## Table of films that contain phosphorus with computed ionisation energy, minimum direct gap and electron affinity

The table below lists ionisation energy, minimum direct gap and electron affinity for 16 films that contain phosphorus, all calculated with HSE06@PBE in GPAW 26.7.0. Before these calculations, the crystal structures were relaxed with a different method, PBEsol.

```
crystal,crystal structure,film,ionisation energy (eV),minimum direct gap (eV),electron affinity (eV)
LiZnPS4(100),I-4,11.4 Å,7.01,3.91,3.2
MgSiP2(110),I-42d,4.1 Å,6.03,2.32,4.0
Al2GaAsP2(010),–,"12 Å, As at the surface",5.71,2.30,3.9
Ga3AsP2(010),Imm2,17.5 Å,5.51,2.20,4.0
Al2InAs2P(100),I-4m2,8.1 Å,5.56,2.11,3.9
GaIn2P3(100),I-4m2,8.1 Å,5.60,2.03,3.7
Ga2AsP(100),P-4m2,13.7 Å,5.42,1.86,4.0
Al2SbP(11-20),R3m,8.2 Å,5.44,1.82,4.0
Al6SbAs3P2(010),Cm,18.1 Å,5.49,1.79,4.2
B2PN(11-20),P3m1,8.6 Å,5.02,1.65,3.4
Na4HgP2(11-20),R-3m,5.0 Å,3.34,1.63,2.0
AlIn2SbP2(100),Imm2,10.5 Å,5.25,1.61,4.0
Al5AsP4(100),I-4,13.1 Å,5.50,1.58,4.5
AlIn4As2P3(010),Cm,6.2 Å,5.59,1.29,4.5
Al2GaSbP2(010),–,"12 Å, Sb at the surface",4.52,1.06,3.8
BPC2(110),P222_1,8.6 Å,5.29,0.86,4.4
```

At one end of the ionisation energy range we find LiZnPS4(100) with 7.01 eV, and at the other end Na4HgP2(11-20) with 3.34 eV. On the whole, the ionisation energy follows the minimum direct gap: a crystal with a larger minimum direct gap usually has a higher ionisation energy. Look at Ga2AsP(100) and AlIn4As2P3(010) to see that the rule is not strict: Ga2AsP(100) has a larger minimum direct gap (1.86 eV against 1.29 eV), but a lower ionisation energy (5.42 eV against 5.59 eV).